Calculated Fermi velocity and net spin moment per atom of crystals of two elements

Please find below the Fermi velocity and net spin moment per atom of 13 crystals of two elements, which I calculated with PW91 in FLEUR. The structures were not relaxed in these calculations but had been relaxed with PBEsol before.

| crystal | structure | mean Fermi velocity (×10⁵ m/s) | net moment per atom (μB) |
|---|---|---|---|
| Co3Pd | Cmmm | 2.866 | 1.4 |
| NbMn | Cmmm | 3.936 | 0.3 |
| MnCo3 | P4/mmm | 2.024 | 2.0 |
| EuZn3 | Fm-3m | 2.840 | 1.7 |
| Fe3Sn | Fm-3m | 3.322 | 1.5 |
| Co2Pd | P-3m1 | 3.879 | 1.2 |
| AgRu3 | Cu3Au type | 3.505 | 0.4 |
| FeCo | Cmme | 2.836 | 2.1 |
| CoRu | CsCl type | 3.296 | 0.8 |
| FeCo2 | P-3m1 | 2.965 | 1.8 |
| CoRu | Cmmm | 3.400 | 1.1 |
| VTe2 | CdI2 type | 3.192 | 0.2 |
| Fe3Co | P4/mmm | 3.116 | 2.3 |

There is a general tendency for the Fermi velocity to be lower where the net spin moment per atom is larger. For Co2Pd and VTe2 the tendency is reversed. The net spin moment per atom is 1.2 μB for Co2Pd and 0.2 μB for VTe2, while the Fermi velocity is 3.879 ×10⁵ m/s and 3.192 ×10⁵ m/s, so that the Fermi velocity of Co2Pd is higher despite its larger net spin moment per atom.